For 10 crystals of space group Cmcm that contain boron, the table gives the maximum atomic spin moments as obtained from PBE calculations carried out with VASP 6.6.1. The mean atomic mass in the table is not a result of the calculations but follows directly from the chemical formula.

\begin{tabular}{lrr}
\hline
crystal & mean atomic mass (u) & max. spin moment of an atom (μB) \\
\hline
Y3NiB5C2 & 36.7 & 0.00 \\
Zn6NiIr5B3 & 96.3 & 0.00 \\
NiMo3B3 & 54.1 & 0.00 \\
Y3VB7 & 35.8 & 0.00 \\
Cr3NiB2C & 35.5 & 0.00 \\
Fe2NiB3 & 33.8 & 0.77 \\
MnCr3Ni2B4 & 37.2 & 0.84 \\
VOs3B4 & 83.1 & 1.27 \\
Fe2PtB2 & 65.7 & 2.19 \\
Mn2B2C & 28.7 & 2.88 \\
\hline
\end{tabular}

The 6 crystals that contain nickel have a mean maximum atomic spin moment of 0.27 μB, compared with 1.58 μB for the rest. The mean atomic mass does not follow the maximum atomic spin moment in any recognisable way here.